Below are the substitution energy and maximum gap near the Fermi level of 7 mercury-doped crystals. None of these numbers are measured. They come from r2SCAN calculations done in GPAW.

```
crystal,crystal structure,defect,substitution energy (eV),max. gap near the Fermi level (eV)
GaSb,zinc blende,"Hg-doped, cell of 32 atoms",0.901,0.315
InAgS2,I-42d,"Hg-doped, cell of 32 atoms",0.924,0.572
BN,zinc blende,"Hg-doped, cell of 54 atoms",15.167,3.626
GaAgTe2,I-42d,"Hg-doped, cell of 32 atoms",1.133,0.672
ZnCd3Se4,P-43m,"Hg-doped, cell of 32 atoms",1.094,0.990
In2O3,R-3c,"Hg-doped, cell of 30 atoms",5.116,0.890
AlCdAsSe,R3m,"Hg-doped, cell of 28 atoms",2.403,1.307
```

At the top end of the substitution energy column sits Hg-doped BN with 15.167 eV. At the bottom end sits Hg-doped GaSb with 0.901 eV. If you compare substitution energies and maximum gaps near the Fermi level, the crystals with the higher substitution energies mostly also have the larger maximum gaps near the Fermi level. An example that does not fit is Hg-doped GaAgTe2 against Hg-doped ZnCd3Se4: 1.133 eV against 1.094 eV in substitution energy, but 0.672 eV against 0.990 eV in maximum gap near the Fermi level, so the maximum gap near the Fermi level of Hg-doped GaAgTe2 is smaller. The energies given are for neutral defects, taking the pure elements as the source and sink of atoms.